# Bulk modulus, elastic constant C13 and transverse speed of sound computed for crystals of three elements

The bulk modulus, elastic constant C13 and transverse speed of sound of 6 crystals of three elements are given in the table. All of them were obtained from calculations with PBEsol in VASP.

| crystal | bulk modulus (GPa) | C13 (GPa) | transverse speed of sound (km/s) |
|---|---|---|---|
| CsLaTe2 (R-3m) | 27 | 18.6 | 1.656 |
| AlInS3 (P6_3/mmc) | 85 | 48.2 | 2.895 |
| ScBN2 (P4/mmm) | 219 | 139.8 | 5.907 |
| Nb3CN2 (I4/mmm) | 322 | 118.7 | 4.583 |
| InCuAg2 (P3m1) | 100 | 76.2 | 1.606 |
| MgHg2S3 (P3m1) | 59 | 41.6 | 1.664 |

Nb3CN2 has the highest bulk modulus in the table, at 322 GPa. The lowest bulk modulus belongs to CsLaTe2, at 27 GPa. The bulk modulus and the elastic constant C13 mostly move together in this table, with a higher bulk modulus usually meaning a higher elastic constant C13. Compare Nb3CN2 with ScBN2: the bulk modulus is 322 GPa for Nb3CN2 and 219 GPa for ScBN2, so Nb3CN2 has the higher bulk modulus. Even so, its elastic constant C13 of 118.7 GPa is lower than the 139.8 GPa of ScBN2.